### Calculated formation energy and net spin moment per atom outside the frozen 4f shells: crystals that contain germanium

Here we have 12 crystals that contain germanium, and for each one the table lists the formation energy and net spin moment per atom outside the frozen 4f shells, all calculated with PBE in VASP.

```
crystal              formation energy (eV/atom)  net moment per atom, without frozen 4f (μB)
PrCo9Ge2 (I4_1/amd)                       −0.13                                          0.8
DyFe9Ge4 (I4/mcm)                         −0.19                                          1.2
SmCo9Ge4 (I4/mcm)                         −0.26                                          0.5
NdNi6Ge6 (Cmcm)                           −0.37                                          0.0
ErCo2Ge (Pnma)                            −0.40                                          0.3
ErFe2RhGe2 (Cmmm)                         −0.47                                          0.4
Pr2DyNi3Ge6 (R-3m)                        −0.48                                          0.0
Er2CrCo3Ge4 (P-4m2)                       −0.53                                          0.0
Dy7Mn4HgGe12 (P4/m)                       −0.56                                          0.3
HoNiGe3 (Cmmm)                            −0.56                                          0.0
Tm7InCo4Ge12 (P4/m)                       −0.66                                          0.0
ErCoGe (Pnma)                             −0.68                                          0.0
```

Broadly, crystals with a larger net spin moment per atom outside the frozen 4f shells also have a higher formation energy, though not every pair follows this. One exception is Dy7Mn4HgGe12 against NdNi6Ge6: Dy7Mn4HgGe12 has the larger net spin moment per atom outside the frozen 4f shells (0.3 μB against 0.0 μB), yet its formation energy is lower, −0.56 eV/atom against −0.37 eV/atom. Of all the crystals here, PrCo9Ge2 gives the highest formation energy, −0.13 eV/atom, and ErCoGe the lowest formation energy, −0.68 eV/atom.